### The mean nearest-neighbour distance and formation energy of crystals of space group P6_3/mmc

With r2SCAN in the unnamed code, the mean nearest-neighbour distance and formation energy were calculated for 10 crystals of space group P6_3/mmc, and the table collects the results.

```
crystal  mean nearest-neighbour distance (Å)  formation energy (eV/atom)
LaAgO2                                  2.14                       -2.37
NbMoN2                                  2.20                       -0.89
Nb2SnC                                  2.40                       -0.52
Hf2GaC                                  2.43                       -0.87
GaInSe3                                 2.60                       -0.51
MnNiSn                                  2.61                       -0.18
ScCr2                                   2.62                        0.38
NaAuSe                                  2.79                       -0.64
Ag3Au                                   2.90                       -0.05
NaSb                                    2.98                        0.27
```

Where the mean nearest-neighbour distance is larger, the formation energy is mostly higher too. The tendency does not hold for NaAuSe and GaInSe3: the mean nearest-neighbour distance of NaAuSe is larger (2.79 Å against 2.60 Å), but its formation energy, -0.64 eV/atom, is lower than that of GaInSe3, -0.51 eV/atom. At the extremes of mean nearest-neighbour distance stand NaSb with 2.98 Å and LaAgO2 with 2.14 Å.